# Volume per atom, Debye temperature and Young's modulus for a set of crystals that contain indium

The following values of volume per atom, Debye temperature and Young's modulus were calculated for 9 crystals that contain indium with PET-OMAD-S, using UPET 0.3.1. The results do not indicate which of these crystals can actually be made. Some of them have so far only been proposed on paper.

```
crystal             volume per atom (Å³)  elastic Debye temperature (K)  Young's modulus (GPa)
Al2GaIn3Sb6 (C2)                   31.65                         221.82                  59.93
Al2GaInSb3As (Pm)                  28.51                         241.64                  62.95
CsInS2 (R-3m)                      26.17                         230.06                  54.38
Sc3InC (Pm-3m)                     18.25                         511.82                 189.89
AlIn7N8 (Pm)                       14.83                         391.88                 145.58
YIn2N3 (Immm)                      13.17                         484.08                 228.54
ScAl2In2N5 (I-4m2)                 13.08                         506.13                 170.85
Zn2GaIn3O8 (R-3m)                  12.14                         448.91                 166.15
Sc3Ga2InN6 (Cm)                    10.90                         654.39                 289.33
```

Crystals with a higher Debye temperature tend to have a higher Young's modulus. The tendency does not hold for CsInS2 and Al2GaIn3Sb6. Although CsInS2 has the higher Debye temperature, 230.06 K compared with 221.82 K, its Young's modulus of 54.38 GPa is lower than the 59.93 GPa of Al2GaIn3Sb6. At 654.39 K, the Debye temperature of Sc3Ga2InN6 is the highest in the set. That of Al2GaIn3Sb6, 221.82 K, is the lowest.